For 10 crystals of space group I4/mmm, the band gaps are given in the following table. The values were obtained from calculations with PBEsol in GPAW. A different method, LDA, had been used to relax the crystal structures before these calculations were made. The mean atomic mass in the table is not a result of the calculations. It follows directly from the formula.

```
crystal        band gap (eV)  mean atomic mass (u)
Ca2LiLaTi4O12           1.99                    30
LiLaTi4Pb2O12           1.97                    47
Sr2LiLaTi4O12           1.96                    35
Ba2LiLaTi4O12           1.92                    40
Ba2SrCaTi4O12           1.88                    39
Nb2S5                   0.00                    49
Sr2CuO4                 0.00                    43
NbAs2                   0.00                    81
NbSi2                   0.00                    50
NbGe2                   0.00                    79
```

- In general, the mean atomic mass tends to be lower where the band gap is larger. This is a tendency, not a strict rule.
- An exception to this tendency is formed by LiLaTi4Pb2O12 and Ba2SrCaTi4O12. The band gap of LiLaTi4Pb2O12 is larger (1.97 eV against 1.88 eV), yet its mean atomic mass (47 u) is higher than that of Ba2SrCaTi4O12 (39 u).
- The 5 crystals that contain titanium have a mean band gap of 1.94 eV. For the others, a mean of 0.00 eV is found.